For 10 crystals of space group I-4, the table gives the minimum direct gaps as calculated in GPAW at the PBE0@PBE level. Structure relaxation was done separately, with PBEsol, before these runs. Unlike the other columns, the mean atomic mass is fixed by the formula alone.

```
crystal     mean atomic mass (u)  minimum direct gap (eV)
AlGaIn2As4                 78.25                      1.6
CdGePbS4                   74.35                      3.8
Al2CdSe4                   68.89                      3.7
BPSe4                      59.61                      3.1
Li2AlInSe4                 58.95                      3.8
MgAg2GeS4                  55.11                      3.0
BPS4                       28.34                      4.0
BAsO4                      24.95                      7.5
ZrSi5N8                    24.55                      5.5
BPO4                       17.63                     10.4
```

Of all entries, BPO4 has the largest minimum direct gap (10.4 eV) and AlGaIn2As4 the smallest minimum direct gap (1.6 eV). Crystals with a larger minimum direct gap mostly have a lower mean atomic mass. CdGePbS4 and MgAg2GeS4 go against this tendency. CdGePbS4 has the larger minimum direct gap (3.8 eV against 3.0 eV), yet its mean atomic mass is higher: 74.35 u against 55.11 u. In the series BPO4 10.4 eV, BPS4 4.0 eV, BPSe4 3.1 eV, one element moves down its group and the minimum direct gap falls at each step. Averaged over the 4 crystals that contain boron, the minimum direct gap is 6.2 eV. For the rest it is 3.6 eV. Calculations of this kind do not show whether all of these crystals can be made. Some of them exist only on paper.